The table below lists the surface energy and work function of 9 films that contain gold, all calculated with PBEsol in GPAW 26.7.0.

```
crystal,crystal structure,film,surface energy (J/m²),work function (eV)
TiAu2(100),I4/mmm,6.8 Å,2.029,4.36
Cu9Au2Pt(0001),P-3m1,19.2 Å,1.453,5.08
AlAu2(001),I4/mmm,8.8 Å,1.400,4.81
InAu3(100),I4/mmm,6.2 Å,1.025,4.73
CuAuSn2(11-20),P-6m2,6.3 Å,0.900,4.34
Li2AuSn(110),F-43m,6.8 Å,0.846,4.03
BaAu2(11-20),P6/mmm,7.2 Å,0.743,3.29
CoAuSb4(110),P2/m,6.3 Å,0.631,4.53
Na2Au(101),I4/mcm,6.6 Å,0.400,2.72
```

Where the work function is larger, the surface energy is mostly higher too. AlAu2(001) and TiAu2(100) go against this tendency. AlAu2(001) has the larger work function (4.81 eV against 4.36 eV), yet its surface energy is lower than that of TiAu2(100): 1.400 J/m² compared with 2.029 J/m². The comparison of CoAuSb4(110) with CuAuSn2(11-20) runs against the trend as well. Although CoAuSb4(110) has the larger work function (4.53 eV versus 4.34 eV), the surface energy of CoAuSb4(110), at 0.631 J/m², is lower than the 0.900 J/m² found for CuAuSn2(11-20).